### Results table: distance to the site's neighbours and change in volume per atom of point defects in crystals that contain indium

Below are 13 point defects in crystals that contain indium with their distance to the site's neighbours and change in volume per atom, as calculated using VASP 6.6.1 with PBEsol.

| crystal | crystal structure | defect | mean distance to neighbours (Å) | change in volume (%) |
|---|---|---|---|---|
| LiInO2 | I4_1/amd | 25% Ni, +1.2% biaxial strain in the (001) plane | 2.284 | 3.3 |
| GaInAsP | R3m | Te-doped, cell of 32 atoms | 2.700 | 2.6 |
| InAs | wurtzite | Te-doped, cell of 36 atoms | 2.885 | 2.0 |
| GaIn4As5 | R3m | Sn-doped, cell of 30 atoms | 2.648 | 1.0 |
| Sc2AlInN4 | I-4m2 | Cd-doped, cell of 32 atoms | 2.369 | 0.9 |
| AlInSbP | Pmm2 | Si-doped, cell of 32 atoms | 2.506 | 0.4 |
| In5As4P | R3m | 6.25% Ge | 2.604 | 0.0 |
| SrAl2InSb | P3m1 | 16.7% Sn | 2.731 | 0.0 |
| Al2In4Sb3As3 | P3m1 | Sn-doped, cell of 36 atoms | 2.672 | 0.0 |
| Ga2InSbAs2 | Imm2 | 25% Si, −1% biaxial strain in the (001) plane | 2.461 | -0.2 |
| InAu3 | Pmmn | 25% Ga | 2.889 | -1.6 |
| AlIn4As3P2 | R3m | Zn-doped, cell of 30 atoms | 2.431 | -1.8 |
| CuInS2 | I-42d | 25% Si | 2.204 | -2.6 |

Distance to the site's neighbours ranges from 2.204 Å for CuInS2 with 25% Si up to 2.889 Å for InAu3 with 25% Ga. Distance to the site's neighbours and change in volume per atom do not appear to be related in any clear way here. For Te-doped InAs and InAu3 with 25% Ga, distance to the site's neighbours is almost identical at 2.885 Å and 2.889 Å, whereas change in volume per atom differs clearly, at 2.0 % and -1.6 %.